The table below lists the distance to the site's neighbours and substitution energy of 11 gold-doped crystals, all of which were calculated with PBEsol in GPAW.

\begin{tabular}{lrrrr}
\hline
crystal & crystal structure & defect & mean distance to neighbours (Å) & substitution energy (eV) \\
\hline
Li & R-3m & Au-doped, cell of 48 atoms & 2.86 & -1.356 \\
TiAl4Cu & I4/mmm & Au-doped, cell of 24 atoms & 2.71 & -0.661 \\
Zr2Rh & I4/mcm & Au-doped, cell of 24 atoms & 2.83 & 0.377 \\
ZrCuSi2 & P4/nmm & Au-doped, cell of 32 atoms & 2.58 & 0.385 \\
Ge2Sn4Te3Se3 & Pm & Au-doped, cell of 24 atoms & 2.93 & 0.477 \\
PtSn & NiAs type & Au-doped, cell of 32 atoms & 2.79 & 0.918 \\
PdSe2 & Pa-3 & Au-doped, cell of 24 atoms & 2.69 & 1.038 \\
Cs2PtC2 & P-3m1 & Au-doped, cell of 30 atoms & 1.99 & 1.094 \\
NiPd2PtSi2 & P-4m2 & Au-doped, cell of 24 atoms & 2.68 & 1.349 \\
PdPtSi & I-4m2 & Au-doped, cell of 24 atoms & 2.52 & 1.396 \\
HfNi2Si2 & I4/mmm & Au-doped, cell of 25 atoms & 2.41 & 1.614 \\
\hline
\end{tabular}

- Within the table, Au-doped Ge2Sn4Te3Se3 has the largest distance to the site's neighbours, at 2.93 Å, while Au-doped Cs2PtC2 has the smallest, at 1.99 Å.
- A general tendency emerges from the data, in that a smaller distance to the site's neighbours is usually found in crystals with a higher substitution energy.
- Not all crystals follow the trend, as Au-doped Ge2Sn4Te3Se3 and Au-doped TiAl4Cu show. The substitution energy is higher for Au-doped Ge2Sn4Te3Se3 (0.477 eV versus -0.661 eV), but the distance to the site's neighbours of Au-doped Ge2Sn4Te3Se3, 2.93 Å, is larger than that of Au-doped TiAl4Cu, 2.71 Å.
- The same kind of deviation also occurs for Au-doped PtSn relative to Au-doped ZrCuSi2, where a higher substitution energy (0.918 eV versus 0.385 eV) is accompanied by a distance to the site's neighbours that is larger (2.79 Å versus 2.58 Å).

Energies of the defects are given for neutral defects and for exchange of atoms with the pure elements.